## Calculated outward shift of the neighbours and defect formation energy of zirconium vacancies

Calculations with PBEsol in the unnamed code provided the outward shift of the neighbours and defect formation energy of the 16 zirconium vacancies listed here.

| crystal | crystal structure | defect | mean outward shift of neighbours (Å) | defect formation energy (eV) |
|---|---|---|---|---|
| ZrPI | – | Zr vacancy, sheet, cell of 35 atoms | -0.73 | 4.412 |
| ZrH | P4_2/mmc | Zr vacancy, cell of 31 atoms | -0.17 | 2.814 |
| ZrSi2 | Cmcm | Zr vacancy, cell of 53 atoms | -0.13 | 1.418 |
| Zr2Sb | I4/mmm | Zr vacancy (5-fold site), cell of 29 atoms | -0.09 | 2.141 |
| ZrHf2MoPb2 | Immm | Zr vacancy, cell of 35 atoms | -0.08 | 2.538 |
| ZrNi3 | P6_3/mmc | Zr vacancy, cell of 23 atoms | -0.07 | 3.275 |
| ZrAg | P4/nmm | Zr vacancy, cell of 31 atoms | -0.07 | 2.878 |
| Zr2TaNb5N5 | Pmm2 | Zr vacancy (5-fold site), cell of 25 atoms | -0.01 | 3.655 |
| Zr2PtIr3Si4 | P-4m2 | Zr vacancy, cell of 29 atoms | 0.00 | 3.834 |
| ZrCr2N3 | I4/mmm | Zr vacancy, cell of 23 atoms | 0.05 | 4.641 |
| Zr3Hf2VN6 | C2 | Zr vacancy (site 1 of 3), cell of 35 atoms | 0.05 | 3.115 |
| Zr3NbC2N2 | R-3m | Zr vacancy (next to 3 C and 3 N), cell of 31 atoms | 0.07 | 5.261 |
| Zr2CN | P4/mmm | Zr vacancy (next to 4 C and 2 N), cell of 31 atoms | 0.09 | 6.862 |
| Zr3HfN4 | Imm2 | Zr vacancy (site 1 of 2), cell of 31 atoms | 0.09 | 4.644 |
| ZrHfC2 | R-3m | Zr vacancy, cell of 27 atoms | 0.10 | 9.552 |
| Zr5Sn2C3 | R-3m | Zr vacancy (site 2 of 3), cell of 29 atoms | 0.13 | 4.923 |

Crystals with a larger outward shift of the neighbours mostly have a higher defect formation energy as well. The Zr vacancy in ZrAg does not follow this tendency: its outward shift of the neighbours is larger than that of the Zr vacancy in ZrPI (-0.07 Å compared with -0.73 Å), yet its defect formation energy is lower (2.878 eV compared with 4.412 eV).

In this set, the Zr vacancy in ZrSi2 has the lowest defect formation energy, 1.418 eV, and the Zr vacancy in ZrHfC2 the highest, 9.552 eV. Of the crystals in the table, 4 contain carbon. Their mean defect formation energy is 6.649 eV, while the others average 3.280 eV. Defect energies are for neutral defects, with atoms exchanged against the pure elements.